For 11 sheets that contain aluminium, the ionisation energy, band gap and electron affinity were calculated with r2SCAN using GPAW 26.7.0, and the results are given below.

```
crystal         ionisation energy (eV)  band gap (eV)  electron affinity (eV)
AlGa3In4Se2S6                     6.40           2.37                    4.03
Al2GaIn3Te2Se4                    5.89           1.95                    3.94
Al2In2SeS3                        6.47           2.57                    3.90
AlS                               6.34           2.45                    3.88
AlGa3Te4                          5.19           1.36                    3.83
Al3Se2S                           6.13           2.30                    3.83
Al3TeSeS                          5.90           2.15                    3.75
AlGaTe2                           5.17           1.65                    3.53
Al3GaTe4                          5.08           1.65                    3.43
Al6TeSe5                          5.48           2.35                    3.13
AlP                               5.55           2.81                    2.74
```

In general, a larger band gap goes with a higher ionisation energy in this table, although the relation does not hold for every pair. Against this tendency, the ionisation energy of AlP (5.55 eV) is lower than that of AlGa3In4Se2S6 (6.40 eV), even though the band gap of AlP (2.81 eV) is larger than that of AlGa3In4Se2S6 (2.37 eV).